**Data set of niobium-doped crystals: distance to the site's neighbours and maximum gap near the Fermi level**

Each row of the table is one of 9 niobium-doped crystals, and the columns give its distance to the site's neighbours and maximum gap near the Fermi level. The numbers were calculated in the unnamed plane-wave code with PBEsol.

| crystal | crystal structure | defect | mean distance to neighbours (Å) | max. gap near the Fermi level (eV) |
|---|---|---|---|---|
| LiTa2AgO6 | R3 | Nb-doped, cell of 40 atoms | 2.00 | 2.2 |
| PbTiO3 | P4mm | Nb-doped, +2% biaxial strain in the (001) plane, cell of 40 atoms | 2.01 | 1.8 |
| ScVO4 | I4_1/amd | Nb-doped, cell of 36 atoms | 1.83 | 2.7 |
| Ag2WSe4 | – | Nb-doped, sheet, cell of 28 atoms | 2.43 | 1.1 |
| WMoO4 | – | Nb-doped, sheet, cell of 36 atoms | 2.07 | 0.9 |
| SiO2 | P3_221 | Nb-doped, cell of 27 atoms | 1.91 | 3.7 |
| LaTaO4 | Cmc2_1 | Nb-doped, cell of 24 atoms | 1.99 | 3.2 |
| Ti2GaPt2Sb | I-42d | Nb-doped, cell of 24 atoms | 2.88 | 0.8 |
| Si3N4 | P6_3/m | Nb-doped, cell of 42 atoms | 1.97 | 2.2 |

Across the table, a larger maximum gap near the Fermi level tends to go with a smaller distance to the site's neighbours. Nb-doped Ag2WSe4 and Nb-doped WMoO4 go against this tendency. Nb-doped Ag2WSe4 has the larger maximum gap near the Fermi level of the two (1.1 eV against 0.9 eV), yet its distance to the site's neighbours (2.43 Å) is larger than that of Nb-doped WMoO4 (2.07 Å). Of the crystals listed, Nb-doped SiO2 has the largest maximum gap near the Fermi level (3.7 eV) and Nb-doped Ti2GaPt2Sb the smallest (0.8 eV).